The table below lists the mean nearest-neighbour distance and energy above the bulk of 8 sheets that contain scandium, all calculated at the MACE-MPA-0+D3(BJ) level with MACE 0.3.16.

```
crystal,form,mean nearest-neighbour distance (Å),energy above the bulk (J/m²)
ScAlO3,3 layers,1.87,1.239
ScAlSe3,single layer,2.46,0.507
ScBiTeSe2,2 layers,2.83,0.501
Sc2Sb2Te5Se,2 layers,2.89,0.497
Sc2Te3,3 layers,2.87,0.407
Sc4Te3Se3,single layer,2.71,0.400
ScNbBr2N2,2 layers,2.28,0.276
ScAgBr4,single layer,2.69,0.228
```

Within this table, the mean nearest-neighbour distance and the energy above the bulk show no clear relation to one another. No crystal in the table exceeds ScAlO3 in energy above the bulk (1.239 J/m²), and none falls below ScAgBr4 (0.228 J/m²).